# Table of lattice parameter c, Young's modulus and volume per atom for crystals of the CdI2 type that contain sulfur

This table collects the lattice parameter c, Young's modulus and volume per atom of 6 crystals of the CdI2 type that contain sulfur. The values come from r2SCAN+D3(BJ) calculations carried out in VASP 6.6.1.

```json
[
  {"crystal": "TaS2", "c (Å)": 5.9164, "Young's modulus (GPa)": 85.39, "volume per atom (Å³)": 19.32},
  {"crystal": "HfS2", "c (Å)": 5.8640, "Young's modulus (GPa)": 67.21, "volume per atom (Å³)": 22.18},
  {"crystal": "SiS2", "c (Å)": 5.8408, "Young's modulus (GPa)": 83.10, "volume per atom (Å³)": 18.05},
  {"crystal": "ZrS2", "c (Å)": 5.8379, "Young's modulus (GPa)": 63.96, "volume per atom (Å³)": 22.70},
  {"crystal": "TiS2", "c (Å)": 5.6845, "Young's modulus (GPa)": 78.05, "volume per atom (Å³)": 19.01},
  {"crystal": "PtS2", "c (Å)": 5.0797, "Young's modulus (GPa)": 89.05, "volume per atom (Å³)": 18.50}
]
```

Crystals with a higher Young's modulus tend to have a smaller volume per atom. An exception is TaS2. With a higher Young's modulus than SiS2 (85.39 GPa and 83.10 GPa), it has the larger volume per atom (19.32 Å³ and 18.05 Å³). Of all entries, PtS2 has the highest Young's modulus, at 89.05 GPa. ZrS2 has the lowest, at 63.96 GPa.